Crystals of two elements: mean nearest-neighbour distance, Fermi velocity and net spin moment per atom

The table lists the mean nearest-neighbour distance, Fermi velocity and net spin moment per atom of 8 crystals of two elements, calculated with LDA in CP2K.

| crystal | structure | mean nearest-neighbour distance (Å) | mean Fermi velocity (×10⁵ m/s) | net moment per atom (μB) |
|---|---|---|---|---|
| VTe2 | CdI2 type | 2.66 | 3.04 | 0.21 |
| TiBr2 | CdI2 type | 2.58 | 2.57 | 0.00 |
| MnAl | P4/mmm | 2.55 | 4.83 | 1.15 |
| FeTe | P4/nmm | 2.54 | 3.35 | 1.15 |
| FeSb | NiAs type | 2.53 | 3.01 | 0.67 |
| MnAs | rock salt | 2.51 | 6.74 | 1.78 |
| FeSe | NiAs type | 2.46 | 3.02 | 1.08 |
| Fe3Si | Fm-3m | 2.38 | 2.66 | 1.24 |

Compared pair by pair, the crystal whose net spin moment per atom is larger usually has the smaller mean nearest-neighbour distance. MnAl and FeSb run counter to this tendency. The net spin moment per atom of MnAl (1.15 μB) exceeds that of FeSb (0.67 μB), whereas the mean nearest-neighbour distance of MnAl (2.55 Å) is larger than that of FeSb (2.53 Å).